We calculated the minimum direct gaps of 16 crystals of four elements with WC, running the calculations in SIESTA. The table gathers the results. Before these calculations, the crystal structures had been relaxed with a different method, r2SCAN. One column needs no calculation at all: the mean atomic mass comes straight from the formula.

```
crystal             mean atomic mass (u)  minimum direct gap (eV)
KAlSiO4 (P6_3)                     22.59                    4.800
Li2NbVO6 (Fm-3m)                   25.37                    0.535
Sc2PbB2O7 (R32)                    35.89                    4.246
ZrHfTi2O8 (P422)                   41.12                    2.962
LaYSc2O6 (P4/mmm)                  41.37                    2.547
SiGe2Sn3N8 (Pm)                    45.82                    1.062
Sr2GaSbO6 (I4/m)                   46.27                    1.369
AlGaIn2N4 (R3m)                    47.80                    0.601
YScInN3 (C2/m)                     48.45                    1.408
Al2GaIn2P5 (R3m)                   50.82                    1.146
BaTi2PbO6 (P4/mmm)                 53.63                    1.932
AlGaIn2P4 (R3m)                    56.28                    0.963
KHf2AsO6 (Amm2)                    56.70                    3.606
LaZnPO (R-3m)                      62.82                    1.176
NbAlPb2O6 (Pmm2)                   63.03                    1.576
Mg2Cd2Te3S (Pmm2)                  86.04                    1.149
```

For mean atomic mass and minimum direct gap, this table shows no clear relation. Scanning the minimum direct gap column, you will find the largest value for KAlSiO4, at 4.800 eV, and the smallest for Li2NbVO6, at 0.535 eV. Even with nearly equal mean atomic mass, at 56.28 u for AlGaIn2P4 and 56.70 u for KHf2AsO6, the two crystals differ clearly in minimum direct gap, which is 0.963 eV and 3.606 eV.